**Poisson's ratio and maximum zone-centre phonon frequency without LO shift of crystals of space group P-4m2**

The Poisson's ratio and maximum zone-centre phonon frequency without LO shift given here for 7 crystals of space group P-4m2 are calculated values (SevenNet-l3i5, SevenNet).

| crystal | Poisson's ratio | max. phonon at Γ, no LO shift (cm⁻¹) |
|---|---|---|
| GaBP2 | 0.315 | 682 |
| Zn5CuO6 | 0.390 | 526 |
| VCo2MoSi2 | 0.386 | 396 |
| SiGe2Pb | 0.361 | 339 |
| LiInSe2 | 0.301 | 323 |
| MnCo4Ni3 | 0.268 | 281 |
| FeCoNi3Pd3 | 0.305 | 241 |

With some exceptions, the crystals with a higher Poisson's ratio are also those with a higher maximum zone-centre phonon frequency without LO shift. VCo2MoSi2 and GaBP2 do not follow this trend. VCo2MoSi2 has the higher Poisson's ratio (0.386 against 0.315), but its maximum zone-centre phonon frequency without LO shift is lower (396 cm⁻¹ against 682 cm⁻¹). The highest maximum zone-centre phonon frequency without LO shift in the table is found for GaBP2, with 682 cm⁻¹. The lowest maximum zone-centre phonon frequency without LO shift is that of FeCoNi3Pd3, with 241 cm⁻¹.